# Calculated surface energy and mean nearest-neighbour distance of films that contain silicon

Surface energy and mean nearest-neighbour distance, calculated with r2SCAN in the unnamed code, for 7 films that contain silicon. Values are below.

\begin{tabular}{lrrrr}
\hline
crystal & crystal structure & film & surface energy (J/m²) & mean nearest-neighbour distance (Å) \\
\hline
SiSn2Pb(010) & P2\_1/m & 4.4 Å & 0.49 & 2.77 \\
FeSi(110) & CsCl type & 5.8 Å & 2.04 & 2.34 \\
NiPtSiGe(010) & Pmc2\_1 & 6.0 Å & 1.89 & 2.32 \\
NiRu2Si6(100) & Immm & 3.9 Å & 1.36 & 2.31 \\
SnSiO4(110) & C222\_1 & 15.3 Å & 0.61 & 1.68 \\
SiGeN2O(100) & P2\_1 & 9.5 Å & 1.83 & 1.67 \\
SiO2(110) & C222\_1 & 4.4 Å & 0.65 & 1.62 \\
\hline
\end{tabular}

For surface energy, FeSi(110) is at the top with 2.04 J/m² and SiSn2Pb(010) at the bottom with 0.49 J/m². Sorting by surface energy says little about mean nearest-neighbour distance here.